# Volume per atom, band gap, lattice parameter b and density for crystals of space group P2_1

This table holds calculated volume per atom, band gap, lattice parameter b and density for 13 crystals of space group P2_1. The method is LDA, and the program is CP2K 2026.2.

| crystal | volume per atom (Å³) | band gap (eV) | b (Å) | density (g/cm³) |
|---|---|---|---|---|
| CoNiSi2 | 10.499 | 0.0 | 4.3769 | 6.9 |
| FeNiSi2 | 10.502 | 0.0 | 4.3858 | 6.7 |
| Co2SiGe | 10.929 | 0.0 | 4.4345 | 8.3 |
| MnGaFeAs | 12.284 | 0.0 | 4.5954 | 8.6 |
| Mg2SiGeN4 | 10.966 | 3.7 | 5.0511 | 3.9 |
| Zn2SiGeN4 | 10.481 | 3.1 | 5.0609 | 5.7 |
| InNi2Sb | 15.816 | 0.0 | 5.0975 | 9.3 |
| AlGaInN3 | 12.005 | 1.8 | 5.2497 | 5.8 |
| ScGaInN3 | 13.315 | 2.2 | 5.3381 | 5.6 |
| Si3GeC2 | 12.755 | 0.0 | 5.4964 | 3.9 |
| SiGe5 | 19.403 | 0.7 | 5.8144 | 5.6 |
| Ge5Sn | 21.299 | 0.3 | 6.0209 | 6.3 |
| ZnTeH4N2 | 12.116 | 2.5 | 6.7382 | 3.9 |

As density rises, band gap mostly falls. AlGaInN3 and Si3GeC2 break the pattern. The density of AlGaInN3 is higher (5.8 g/cm³ against 3.9 g/cm³), but its band gap is larger (1.8 eV against 0.0 eV). For the 5 crystals that contain nitrogen, the mean density comes to 5.0 g/cm³. The remaining crystals give 7.0 g/cm³. For Zn2SiGeN4 and SiGe5, density is nearly equal (5.7 g/cm³ against 5.6 g/cm³), while band gap differs clearly (3.1 eV against 0.7 eV).